**Computed minimum direct gaps for crystals of space group P4/m**

The minimum direct gaps shown here for 13 crystals of space group P4/m were not measured but calculated, with PBE as implemented in CP2K. The crystal structures had been relaxed beforehand with PBEsol. The mean atomic mass given in the table was not a result of the calculations but followed directly from the chemical formula.

| crystal | minimum direct gap (eV) | mean atomic mass (u) |
|---|---|---|
| HfSnPb2O6 | 2.3 | 81 |
| Li2NbVO6 | 1.0 | 25 |
| Li2WPbO6 | 0.5 | 50 |
| Sr2ZrSnO6 | 3.8 | 48 |
| Sc8AlInN10 | 0.6 | 32 |
| HfCd2SnO6 | 1.4 | 62 |
| Li2TaNbO6 | 2.5 | 38 |
| Li2ZrWO6 | 2.2 | 38 |
| Li2TiWO6 | 2.0 | 34 |
| Li2WGeO6 | 2.3 | 37 |
| Sr2HfSnO6 | 4.0 | 57 |
| Cs2GeSnBr6 | 0.3 | 94 |
| Li2NbSbO6 | 2.2 | 32 |

The minimum direct gap did not follow the mean atomic mass in any recognizable way among these crystals. The minimum direct gap was largest for Sr2HfSnO6, at 4.0 eV, and smallest for Cs2GeSnBr6, at 0.3 eV.